For 7 films with (311) faces, the density of states near the Fermi level, mean nearest-neighbour distance and work function were calculated with PBEsol using VASP, and the results are given below.

```
crystal      crystal structure                     film  DOS within 0.2 eV of the Fermi level (states/eV per atom)  mean nearest-neighbour distance (Å)  work function (eV)
Sr(311)                    bcc                    9.4 Å                                                        1.5                                3.926               2.514
Au5Pt2(311)                  –   9 Å, Pt at the surface                                                        0.6                                2.732               5.496
Al2Pd(311)        antifluorite                    8.9 Å                                                        0.5                                2.494               4.388
Mg(311)                    fcc                    8.1 Å                                                        0.5                                3.084               3.657
Al(311)                      –  11 Å, Al at the surface                                                        0.4                                2.812               4.306
Au(311)                    fcc                    3.7 Å                                                        0.4                                2.772               5.272
Ag2Au5(311)                  –   9 Å, Ag at the surface                                                        0.3                                2.804               4.511
```

In general, a larger work function goes with a smaller mean nearest-neighbour distance in this table, although the relation does not hold for every pair. An exception to this tendency is Au(311): its work function is larger than that of Al2Pd(311) (5.272 eV against 4.388 eV), yet its mean nearest-neighbour distance is larger (2.772 Å against 2.494 Å). Of all entries, Sr(311) has the largest mean nearest-neighbour distance, at 3.926 Å, and Al2Pd(311) the smallest, at 2.494 Å.